Calculated density, mean nearest-neighbour distance and band gap for crystals that contain thorium

Below you find the density, mean nearest-neighbour distance and band gap of 7 crystals that contain thorium. None of these values were measured. They were calculated with r2SCAN+D3(BJ) in the unnamed code.

| crystal | structure | density (g/cm³) | mean nearest-neighbour distance (Å) | band gap (eV) |
|---|---|---|---|---|
| Th3Y | Cu3Au type | 10.3 | 3.5549 | 0.000 |
| ThTe3 | P2_1/m | 7.1 | 2.9734 | 0.727 |
| ThCaBr6 | Pmma | 5.3 | 2.9694 | 2.586 |
| ThSe2S | Pm | 6.2 | 2.6039 | 1.468 |
| Th2Se3S3 | Pm | 6.0 | 2.5546 | 1.850 |
| ThGeO4 | I4_1/a | 8.0 | 1.8697 | 4.927 |
| ThSiO4 | I4_1/amd | 6.7 | 1.7572 | 5.641 |

Now compare the mean nearest-neighbour distance with the band gap. Crystals with a larger mean nearest-neighbour distance mostly have a smaller band gap. This is a tendency, not a strict rule. Take ThCaBr6 and ThSe2S as a counterexample. Their mean nearest-neighbour distance values are 2.9694 Å and 2.6039 Å. Their band gap values are 2.586 eV and 1.468 eV. So ThCaBr6 has the larger mean nearest-neighbour distance, but its band gap is larger. Let us start with the mean nearest-neighbour distance. Th3Y has the largest mean nearest-neighbour distance in the table, at 3.5549 Å. ThSiO4 has the smallest, at 1.7572 Å.